The table below holds Young's modulus and bulk modulus for 10 crystals of three elements. All values were calculated with SevenNet-0+D3(BJ) using SevenNet.

| crystal | Young's modulus (GPa) | bulk modulus (GPa) |
|---|---|---|
| In4Te3S3 (P1) | 19.44 | 25.5 |
| MgZnCl4 (P2/m) | 28.98 | 21.6 |
| Ga2InAs3 (Imm2) | 58.14 | 58.5 |
| TiSiO4 (F-43m) | 67.02 | 118.8 |
| Th2SeN2 (I4/mmm) | 72.71 | 88.6 |
| TiNiGe (half-Heusler) | 96.16 | 161.3 |
| BaLiF3 (cubic perovskite) | 97.08 | 67.5 |
| Li8GeO6 (R-3) | 158.12 | 111.4 |
| TaGaO4 (P2/c) | 209.42 | 194.2 |
| AlInO3 (R3c) | 222.81 | 169.9 |

Range of bulk modulus: from 21.6 GPa for MgZnCl4 to 194.2 GPa for TaGaO4. Where the bulk modulus is higher, the Young's modulus is mostly higher too.

Exception: TiSiO4 has the higher bulk modulus (118.8 GPa vs 67.5 GPa for BaLiF3), but its Young's modulus is lower (67.02 GPa vs 97.08 GPa). Mean bulk modulus: 148.6 GPa for the 4 crystals that contain oxygen, 70.5 GPa for the others.